I ran PBE calculations in FLEUR for 8 crystals of two elements, and the table collects the resulting densities of states near the Fermi level. The structures themselves come from an earlier relaxation with PBEsol. Unlike the other values, the mean atomic mass comes straight from the chemical formula.

```
crystal    structure  DOS within 0.2 eV of the Fermi level (states/eV per atom)  mean atomic mass (u)
TcW3           Pm-3n                                                       0.86                   162
ZnHg         WC type                                                       0.31                   133
WC            P6_3mc                                                       0.41                    98
ZrGe       rock salt                                                       0.25                    82
TcSi           P2_13                                                       0.72                    63
FeNi       CsCl type                                                       1.53                    57
SrAl2    cubic Laves                                                       0.48                    47
CuO         P4_2/mmc                                                       0.56                    40
```

In this table I find no clear connection between the mean atomic mass and the density of states near the Fermi level.